## On the maximum atomic spin moments of crystals that contain oxygen

For 10 crystals that contain oxygen, the maximum atomic spin moments were calculated with r2SCAN, using VASP. The results are collected in the following table. The crystal structures had been relaxed beforehand with PBE+U. The mean atomic mass listed in the table followed from the formula alone, not from the calculations. Whether every one of these crystals could be made was not settled by such calculations. Some were known only on paper.

```json
[
  {"crystal": "NiCu3O4", "structure": "Pmn2_1", "max. spin moment of an atom (μB)": 1.68, "mean atomic mass (u)": 39},
  {"crystal": "CsFeAs3O9", "structure": "P-6c2", "max. spin moment of an atom (μB)": 3.94, "mean atomic mass (u)": 40},
  {"crystal": "NaCr3Ni2O8", "structure": "Cm", "max. spin moment of an atom (μB)": 2.82, "mean atomic mass (u)": 30},
  {"crystal": "LiV2O2F3", "structure": "Cc", "max. spin moment of an atom (μB)": 1.97, "mean atomic mass (u)": 25},
  {"crystal": "K2Nb4Fe2O13", "structure": "C2/m", "max. spin moment of an atom (μB)": 3.67, "mean atomic mass (u)": 37},
  {"crystal": "Mg2MnMoO6", "structure": "P2_1/c", "max. spin moment of an atom (μB)": 4.41, "mean atomic mass (u)": 30},
  {"crystal": "Cs5FeNi2O6", "structure": "I-42d", "max. spin moment of an atom (μB)": 3.77, "mean atomic mass (u)": 67},
  {"crystal": "CrCu2P2O8", "structure": "P-1", "max. spin moment of an atom (μB)": 3.68, "mean atomic mass (u)": 28},
  {"crystal": "Sr2VSO6", "structure": "P-1", "max. spin moment of an atom (μB)": 1.83, "mean atomic mass (u)": 35},
  {"crystal": "CsVSiO4", "structure": "P6_3", "max. spin moment of an atom (μB)": 1.81, "mean atomic mass (u)": 39}
]
```

The largest maximum atomic spin moment in the table was that of Mg2MnMoO6, 4.41 μB, and the smallest was that of NiCu3O4, 1.68 μB. The mean atomic mass and the maximum atomic spin moment did not show any clear connection here.